Table of calculated mean nearest-neighbour distance, minimum direct gap and minimum optical phonon frequency for crystals of two elements

For 11 crystals of two elements, the mean nearest-neighbour distance, minimum direct gap and minimum optical phonon frequency were calculated with PBE. The calculations were performed with the unnamed code, and the results are collected in the table.

| crystal | structure | mean nearest-neighbour distance (Å) | minimum direct gap (eV) | min. optical phonon at Γ (cm⁻¹) |
|---|---|---|---|---|
| ZnSe | P6_3mc | 2.48 | 1.17 | 20.66 |
| La2O3 | P-3m1 | 2.44 | 3.96 | 97.42 |
| Si9Ge | I-4m2 | 2.38 | 0.54 | 93.45 |
| ScN | P6_3/mmc | 2.15 | 1.17 | 223.78 |
| HfO2 | Pbca | 2.11 | 4.00 | 77.69 |
| SnO2 | Pbcn | 2.06 | 1.01 | 133.66 |
| SrC2 | I4/mmm | 1.76 | 2.48 | 178.42 |
| Si3N4 | I-43d | 1.76 | 4.21 | 276.26 |
| Si3N4 | P6_3/m | 1.74 | 4.45 | 176.41 |
| SiO2 | P3_121 | 1.63 | 5.98 | 112.68 |
| SiC11 | Cm | 1.57 | 2.49 | 317.84 |

Where the minimum optical phonon frequency is higher, the mean nearest-neighbour distance is mostly smaller. An exception to this trend is ScN: its minimum optical phonon frequency is higher than that of SiO2 (223.78 cm⁻¹ vs 112.68 cm⁻¹), yet its mean nearest-neighbour distance is larger (2.15 Å vs 1.63 Å). The 3 crystals that contain nitrogen have a mean minimum optical phonon frequency of 225.48 cm⁻¹, whereas the mean for the remaining crystals is 128.98 cm⁻¹.